# Crystals that contain hafnium and their calculated bulk modulus, formation energy and Young's modulus

Listed here are 12 crystals that contain hafnium with their bulk modulus, formation energy and Young's modulus, calculated at the SevenNet-0 level using SevenNet.

```
crystal           structure  bulk modulus (GPa)  formation energy (eV/atom)  Young's modulus (GPa)
Hf2Nb3N5             I4/mmm               291.2                      -1.339                    273
HfVN2                  Pmmm               286.8                      -1.314                    161
Hf2Nb2CrN5              R3m               248.5                      -1.172                    135
ZrHf2CN2               Imm2               241.5                      -1.544                    295
HfTa2NbMo4           P4/mmm               208.7                      -0.256                     84
Hf3Co4Ni2Si6           F222               175.4                      -0.791                    130
HfO2                 P2_1/c               168.8                      -3.594                    231
Hf2TiNbO8                P1               153.6                      -3.144                    193
Ba4ZrHfNb2O12        P4/mmm               153.3                      -3.055                    195
Hf2Co          antifluorite               132.5                      -0.116                     31
HfTi2Ni3Sn3            Imm2               132.0                      -0.564                    110
ZrHfTiNi3Sn3             Cm               120.8                      -0.602                     91
```

The table shows a general trend of lower formation energies in crystals with higher Young's moduli. Compared with Hf2TiNbO8, Hf2Nb3N5 has a higher Young's modulus, 273 GPa against 193 GPa. Its formation energy, however, is higher: -1.339 eV/atom for Hf2Nb3N5 and -3.144 eV/atom for Hf2TiNbO8. Hf2Co has the highest formation energy in the table, at -0.116 eV/atom, while HfO2 has the lowest, at -3.594 eV/atom. Averaged over the 3 crystals that contain oxygen, the formation energy is -3.264 eV/atom. For the rest of the table, the mean is -0.855 eV/atom.